For 17 crystals of space group P4/mmm, the density and mean nearest-neighbour distance given below were calculated with LDA in SIESTA. Unlike the other columns, the mean atomic mass comes from the formula, not from the calculations.

```
crystal     density (g/cm³)  mean nearest-neighbour distance (Å)  mean atomic mass (u)
ReMoO6                  5.9                                1.863                    47
NiCu                    9.8                                2.433                    61
Li6BrClO2               2.7                                2.076                    19
HfRu2PbO6              10.0                                2.078                    68
HgCdSe2                 8.8                                2.811                   118
Hg4Te2SeS              10.0                                2.885                   146
ZrHfC2                 10.0                                2.304                    73
TiTaC2                 10.2                                2.174                    63
CaMgS2                  2.7                                2.696                    32
SrCaSn2O6               5.9                                2.173                    46
CoIr                   17.6                                2.542                   126
ZrZn4Sb2P2              5.9                                2.478                    73
Ga2TeSe                 6.6                                2.983                    87
Ta3Mo                  16.0                                2.782                   160
BaAlS2F                 4.5                                2.378                    49
TiTaRu2                12.3                                2.644                   108
Ni4CuAgSn2             10.1                                2.556                    80
```

Ordered by mean nearest-neighbour distance, the crystals fall roughly into the same order of mean atomic mass. Compared with ZrHfC2, CaMgS2 has a larger mean nearest-neighbour distance (2.696 Å against 2.304 Å) but a lower mean atomic mass (32 u against 73 u), contrary to the trend. The mean nearest-neighbour distance ranges from 1.863 Å for ReMoO6 to 2.983 Å for Ga2TeSe.